**Computed maximum gap near the Fermi level and distance to the site's neighbours of point defects in crystals that contain antimony**

This table holds the maximum gap near the Fermi level and distance to the site's neighbours that I calculated for 9 point defects in crystals that contain antimony. The calculations were done with PBE in VASP.

| crystal | crystal structure | defect | max. gap near the Fermi level (eV) | mean distance to neighbours (Å) |
|---|---|---|---|---|
| Bi2Sb2Te5Se | – | 20% I, sheet | 0.578 | 3.2544 |
| Li2AgSb | Cmcm | Te-doped, cell of 32 atoms | 0.213 | 3.0489 |
| HgSb2O6 | P-31m | Si-doped, cell of 27 atoms | 0.676 | 1.8199 |
| SnSb2Te4 | – | 25% P, sheet | 0.480 | 2.8586 |
| Sb2S3 | – | 8.33% Cd, sheet | 1.189 | 2.6977 |
| ScSb3Te4Se2 | – | Ti-doped, sheet, cell of 20 atoms | 0.672 | 2.7670 |
| Al3SbAs2 | P3m1 | 8.33% Be | 0.788 | 2.3398 |
| Al2Ga3Sb5 | Cm | 16.7% Mg | 0.379 | 2.7870 |
| BiSbTe3 | – | S-doped, sheet, cell of 20 atoms | 0.799 | 2.7552 |

As a rule, the maximum gap near the Fermi level is smaller where the distance to the site's neighbours is larger, though not in every case. An exception is Bi2Sb2Te5Se with 20% I: its distance to the site's neighbours (3.2544 Å) is larger than that of Al2Ga3Sb5 with 16.7% Mg (2.7870 Å), yet its maximum gap near the Fermi level (0.578 eV) is larger than that of Al2Ga3Sb5 with 16.7% Mg (0.379 eV). Another exception concerns Sb2S3 with 8.33% Cd and Si-doped HgSb2O6: Sb2S3 with 8.33% Cd has the larger distance to the site's neighbours (2.6977 Å against 1.8199 Å), yet its maximum gap near the Fermi level is larger than that of Si-doped HgSb2O6 (1.189 eV against 0.676 eV). A pair with similar distance to the site's neighbours but distinct maximum gap near the Fermi level is Al2Ga3Sb5 with 16.7% Mg (2.7870 Å, 0.379 eV) and S-doped BiSbTe3 (2.7552 Å, 0.799 eV). The 4 crystals that contain tellurium have a mean distance to the site's neighbours of 2.9088 Å. The others have a mean of 2.5387 Å. I find the largest distance to the site's neighbours for Bi2Sb2Te5Se with 20% I (3.2544 Å) and the smallest for Si-doped HgSb2O6 (1.8199 Å).